Computed maximum atomic spin moment and defect formation energy of selected platinum vacancies

The following table summarises the maximum atomic spin moment and defect formation energy of 6 platinum vacancies, each calculated with r2SCAN as implemented in VASP.

| crystal | crystal structure | defect | max. spin moment of an atom (μB) | defect formation energy (eV) |
|---|---|---|---|---|
| MnPtSb | half-Heusler | Pt vacancy, cell of 23 atoms | 4.17 | 2.073 |
| Fe9CoPt2 | P2/m | Pt vacancy, cell of 23 atoms | 3.08 | 2.322 |
| Fe2NiPt | Cmmm | Pt vacancy, cell of 31 atoms | 3.11 | 2.553 |
| PtO2 | Pnnm | Pt vacancy, cell of 23 atoms | 0.34 | 2.645 |
| ZnPt3O6 | Cmmm | Pt vacancy (4-fold site), cell of 29 atoms | 0.26 | 3.046 |
| NbCo4Pt | F-43m | Pt vacancy, cell of 23 atoms | 1.76 | 3.190 |

The maximum atomic spin moment ranges from 0.26 μB for the Pt vacancy in ZnPt3O6 to 4.17 μB for the Pt vacancy in MnPtSb. Looking down the table, one sees that the defect formation energy mostly runs opposite to the maximum atomic spin moment: crystals with a larger maximum atomic spin moment usually have a lower defect formation energy. The Pt vacancy in Fe2NiPt is an exception to this trend: its maximum atomic spin moment is larger than that of the Pt vacancy in Fe9CoPt2 (3.11 μB against 3.08 μB), yet its defect formation energy is higher (2.553 eV against 2.322 eV).

The energies listed are for neutral defects, where atoms are exchanged with the pure elements.